## Table of ionisation energy and band gap across films with (001) faces

The following table gives calculated ionisation energy and band gap for 9 films with (001) faces. The calculations used PBE and were carried out in GPAW 26.7.0. Keep in mind that the geometries come from an earlier relaxation with LDA.

```
crystal        crystal structure                    film  ionisation energy (eV)  band gap (eV)
SiO2(001)               P4_12_12                  10.3 Å                   7.890            3.9
MgO(001)               rock salt                   8.3 Å                   5.159            3.7
ZrHfO4(001)               P2_1/c                  10.7 Å                   6.496            3.6
Ta2O5(001)                  C2/m                  13.8 Å                   6.369            2.2
ZnSnO3(001)                 C2/m                  17.4 Å                   7.645            1.4
TiO2(001)               P4_2/mnm                   4.4 Å                   5.263            1.4
PbS(001)               rock salt                   8.8 Å                   4.146            0.9
FeS2(001)                      –   8 Å, S at the surface                   4.505            0.5
Fe3Se2S4(001)                  –  8 Å, Se at the surface                   4.348            0.4
```

In most rows, a larger band gap is paired with a higher ionisation energy. Treat this as a tendency, not a rule. MgO(001) and ZnSnO3(001) go against this tendency. The band gap of MgO(001) (3.7 eV) is larger than that of ZnSnO3(001) (1.4 eV), yet its ionisation energy (5.159 eV) is lower than the ionisation energy of ZnSnO3(001) (7.645 eV). The highest ionisation energy in the table belongs to SiO2(001), and the lowest ionisation energy belongs to PbS(001).